UPET calculations at the PET-OMAD-S level supplied the surface energy and mean nearest-neighbour distance of the 19 films with (001) faces collected here.

| crystal | crystal structure | film | surface energy (J/m²) | mean nearest-neighbour distance (Å) |
|---|---|---|---|---|
| LuS(001) | rock salt | 10.6 Å | 0.29 | 2.620 |
| WMo2(001) | Fmmm | 20.0 Å | 3.00 | 2.684 |
| SnO2(001) | rutile | 6.5 Å | 1.83 | 1.988 |
| TiN(001) | rock salt | 14.9 Å | 1.36 | 2.066 |
| Ta2O5(001) | C2/c | 13.4 Å | 1.70 | 1.879 |
| WSiGe(001) | C2/m | 12.1 Å | 1.57 | 2.590 |
| TiSi2(001) | Cmcm | 8.8 Å | 1.85 | 2.464 |
| LaNbO4(001) | I4_1/a | 8.6 Å | 0.37 | 1.954 |
| MgC2(001) | I4/mmm | 11.2 Å | 1.06 | 1.566 |
| OsSbS(001) | P2_1/c | 5.8 Å | 1.20 | 2.372 |
| TiTa2Si6(001) | C222 | 19.7 Å | 2.35 | 2.541 |
| Al2Ga(001) | Immm | 4.3 Å | 1.04 | 2.845 |
| ZrC(001) | rock salt | 4.7 Å | 1.76 | 2.198 |
| RuP4(001) | P-1 | 4.6 Å | 1.59 | 2.224 |
| NbV2Si6(001) | C222 | 6.5 Å | 2.21 | 2.493 |
| ZrTiN2(001) | Pmmn | 12.4 Å | 2.76 | 2.128 |
| SiGeO4(001) | P2_1/c | 9.4 Å | 1.78 | 1.731 |
| CoNiSi2(001) | P2_1 | 8.8 Å | 1.39 | 2.294 |
| IrMo(001) | Pmma | 14.4 Å | 2.65 | 2.681 |

- No other crystal in the table reaches the surface energy of WMo2(001), 3.00 J/m², and none falls below that of LuS(001), 0.29 J/m².
- There is no obvious trend linking surface energy to mean nearest-neighbour distance among these crystals.
- Compare MgC2(001) and Al2Ga(001): nearly equal in surface energy (1.06 J/m² and 1.04 J/m²), they differ clearly in mean nearest-neighbour distance (1.566 Å and 2.845 Å).